# Computed density, Poisson's ratio, longitudinal speed of sound and shear modulus for crystals of space group R-3

Below are 8 crystals of space group R-3. For each one the table gives the density, Poisson's ratio, longitudinal speed of sound and shear modulus, as calculated with PET-OMAD-S in UPET.

| crystal | density (g/cm³) | Poisson's ratio | longitudinal speed of sound (km/s) | shear modulus (GPa) |
|---|---|---|---|---|
| AlInTe3 | 6.0 | 0.3890 | 3.356 | 12.3 |
| CuAu5Sn6 | 11.2 | 0.3651 | 3.250 | 25.1 |
| AlInSe3 | 5.5 | 0.3389 | 4.362 | 25.6 |
| Zr3SnO8 | 6.3 | 0.3207 | 7.269 | 87.8 |
| AlInS3 | 4.1 | 0.3196 | 5.772 | 35.9 |
| CaTiO3 | 3.8 | 0.3102 | 7.700 | 61.8 |
| ZrSn3O8 | 7.1 | 0.3068 | 6.924 | 94.4 |
| Si | 2.6 | 0.2841 | 7.217 | 41.6 |

For shear modulus, the extremes are ZrSn3O8 (94.4 GPa), with the highest value, and AlInTe3 (12.3 GPa), with the lowest value. On the whole, shear modulus and longitudinal speed of sound go together here: where the shear modulus is higher, the longitudinal speed of sound is usually higher too. Exceptions exist. Take ZrSn3O8: its shear modulus, 94.4 GPa, is higher than that of CaTiO3, 61.8 GPa. Yet its longitudinal speed of sound, 6.924 km/s, is lower than that of CaTiO3, 7.700 km/s.